Summary of distance to the site's neighbours, maximum gap near the Fermi level and change in volume per atom for point defects in crystals that contain tantalum

The table lists the distance to the site's neighbours, maximum gap near the Fermi level and change in volume per atom of 7 point defects in crystals that contain tantalum, calculated with r2SCAN in the unnamed code.

| crystal | crystal structure | defect | mean distance to neighbours (Å) | max. gap near the Fermi level (eV) | change in volume (%) |
|---|---|---|---|---|---|
| Ta2NiO6 | P4_2/mnm | 12.5% Cr | 2.009 | 2.1 | −0.1 |
| KTaO3 | cubic perovskite | 8.33% N | 2.031 | 1.6 | 1.2 |
| Ta2O5 | Cmmm | 25% Bi | 2.069 | 1.4 | 3.8 |
| MgTaNbO6 | P-42_1m | Zr-doped, cell of 36 atoms | 2.084 | 3.1 | 1.4 |
| TaBiO4 | P-1 | Hf-doped, cell of 24 atoms | 2.088 | 2.8 | −0.7 |
| LuTa2InO8 | P2 | Zr-doped, cell of 48 atoms | 2.127 | 4.1 | −0.1 |
| Sr2TaAlO6 | Fm-3m | 8.33% S | 2.389 | 3.2 | 9.0 |

For maximum gap near the Fermi level, the extremes were Zr-doped LuTa2InO8 at 4.1 eV and Ta2O5 with 25% Bi at 1.4 eV. As a tendency, crystals with a larger distance to the site's neighbours also showed a larger maximum gap near the Fermi level. A counterexample was Ta2O5 with 25% Bi compared with Ta2NiO6 with 12.5% Cr. Its distance to the site's neighbours of 2.069 Å exceeded the 2.009 Å of Ta2NiO6 with 12.5% Cr, but its maximum gap near the Fermi level of 1.4 eV was smaller than the 2.1 eV of Ta2NiO6 with 12.5% Cr. The distance to the site's neighbours of Ta2O5 with 25% Bi (2.069 Å) was close to that of Zr-doped MgTaNbO6 (2.084 Å), yet their maximum gap near the Fermi level differed clearly, 1.4 eV against 3.1 eV.